## Computed elastic constant C12 and Young's modulus for a set of crystals that contain cadmium

Each row gives the elastic constant C12 and Young's modulus of one of 8 crystals that contain cadmium, as calculated with MACE-MPA-0 in MACE.

| crystal | structure | C12 (GPa) | Young's modulus (GPa) |
|---|---|---|---|
| Be3CdTe2S2 | R3m | 41.3 | 67 |
| CdNiO2 | R-3m | 113.8 | 210 |
| CdPbTe2 | R-3m | 34.0 | 43 |
| YCd4SbS2O2 | P4/mmm | 44.9 | 52 |
| Hf2ZnCdO6 | R3 | 136.0 | 97 |
| Nb3Cd | Pm-3n | 78.5 | 134 |
| Zn4CdS5 | R3m | 50.0 | 70 |
| CdNiO2 | Fd-3m | 119.8 | 209 |

The highest Young's modulus in the table belongs to CdNiO2 (R-3m) (210 GPa), the lowest to CdPbTe2 (43 GPa). As a rule, a higher Young's modulus goes with a higher elastic constant C12, though not in every case.

CdNiO2 (R-3m) and Hf2ZnCdO6 do not fit. The Young's modulus is higher for CdNiO2 (R-3m) (210 GPa against 97 GPa), while the elastic constant C12 of CdNiO2 (R-3m) is lower (113.8 GPa against 136.0 GPa). The mean Young's modulus is 63 GPa among the 3 crystals that contain sulfur and 139 GPa among the rest.